### Crystals of space group P6_3/mmc and their minimum direct gaps

For this table we took 8 crystals of space group P6_3/mmc and ran PBE0 calculations in Quantum ESPRESSO to get their minimum direct gaps. The structures we used had already been relaxed with PBEsol, a different method from the one used here. Mean atomic mass was taken straight from the formula rather than from the calculations.

```
crystal	mean atomic mass (u)	minimum direct gap (eV)
LiS	20	2.9
LiYO2	32	5.6
CsBr	106	5.9
YAuO2	79	4.4
RbBr	83	5.9
CsCdBr3	97	4.7
NaYO2	36	4.0
Si	28	2.7
```

The 3 crystals that contain bromine had a mean minimum direct gap of 5.5 eV, compared with 3.9 eV for the others. On the whole, mean atomic mass and minimum direct gap moved together here. Where the mean atomic mass was higher, the minimum direct gap was mostly larger. One exception was YAuO2 against LiYO2. YAuO2 had the higher mean atomic mass (79 u against 32 u), yet its minimum direct gap was smaller, 4.4 eV against 5.6 eV.